## Table of effective hole mass and maximum zone-centre phonon frequency without LO shift for crystals of three elements

Using r2SCAN as implemented in the unnamed code, the effective hole mass and maximum zone-centre phonon frequency without LO shift of 6 crystals of three elements were calculated. The results are shown below.

```
crystal            hole mass (mₑ)  max. phonon at Γ, no LO shift (cm⁻¹)
GeSiC2 (P3m1)                 0.5                                813.33
YSc4N5 (C2/m)                 0.4                                628.84
BaW2S6 (C2/m)                 0.7                                422.96
InTlS2 (I4/mcm)               0.6                                337.17
Cs3Bi2Br9 (P-3m1)             1.3                                189.82
CsBaBr3 (Pnma)                1.8                                146.34
```

Crystals with a larger effective hole mass mostly have a lower maximum zone-centre phonon frequency without LO shift. GeSiC2 goes against this trend. Its effective hole mass is larger than that of YSc4N5, 0.5 mₑ against 0.4 mₑ. Yet its maximum zone-centre phonon frequency without LO shift is higher, 813.33 cm⁻¹ against 628.84 cm⁻¹. Among these crystals, CsBaBr3 has the largest effective hole mass, at 1.8 mₑ, and YSc4N5 the smallest, at 0.4 mₑ.